This memo covers 7 films with (110) faces. Their surface energy and density of states near the Fermi level come from PBEsol calculations run in VASP and are given in the table that follows.

| crystal | crystal structure | film | surface energy (J/m²) | DOS within 0.2 eV of the Fermi level (states/eV per atom) |
|---|---|---|---|---|
| Al3CoNi2(110) | P4/mmm | 4.0 Å | 2.10 | 0.860 |
| TiAlCoCu(110) | P4mm | 4.0 Å | 1.83 | 0.859 |
| CoRuSiGe(110) | P4mm | 8.8 Å | 1.47 | 0.896 |
| Ti2ZnSn(110) | Pmmm | 9.5 Å | 1.38 | 1.088 |
| ScCoSn(110) | Fmmm | 9.1 Å | 1.16 | 0.821 |
| Ta5As4(110) | I4/m | 6.9 Å | 1.15 | 0.468 |
| Sr3Zn4Sb4(110) | Immm | 19.7 Å | 0.38 | 0.320 |

The highest density of states near the Fermi level in the table belongs to Ti2ZnSn(110), and the lowest density of states near the Fermi level belongs to Sr3Zn4Sb4(110). In most rows, a higher surface energy is paired with a higher density of states near the Fermi level. Treat this as a tendency, not a rule. When Al3CoNi2(110) and Ti2ZnSn(110) are compared, the tendency is reversed: Al3CoNi2(110) has the higher surface energy, 2.10 J/m² against 1.38 J/m², yet its density of states near the Fermi level is lower, 0.860 states/eV per atom against 1.088 states/eV per atom.